**Calculated lattice parameter a and lattice parameter b of crystals of space group C222 that contain germanium**

We calculated the lattice parameter a and lattice parameter b of 7 crystals of space group C222 that contain germanium with r2SCAN+SOC, using the unnamed plane-wave code, and collected the results in the table below.

```
crystal    a (Å)  b (Å)
TaV2Ge6   4.8683   8.38
TaW2Ge6   4.8996   8.42
Ti2VGe6   4.8582   8.45
Ti2TaGe6  4.9296   8.52
Ti2NbGe6  4.9372   8.54
TaNb2Ge6  4.9745   8.62
Zr2TaGe6  5.0686   8.83
```

The lattice parameter a is largest for Zr2TaGe6 (5.0686 Å) and smallest for Ti2VGe6 (4.8582 Å). Crystals with a larger lattice parameter a tend to have a larger lattice parameter b as well, though not in every case. One exception is TaV2Ge6 compared with Ti2VGe6: TaV2Ge6 has the larger lattice parameter a of the two (4.8683 Å against 4.8582 Å), yet its lattice parameter b is smaller (8.38 Å against 8.45 Å). Across the series Ti2VGe6 4.8582 Å, Ti2NbGe6 4.9372 Å, Ti2TaGe6 4.9296 Å, where a single element moves down its group, the lattice parameter a changes direction along the way.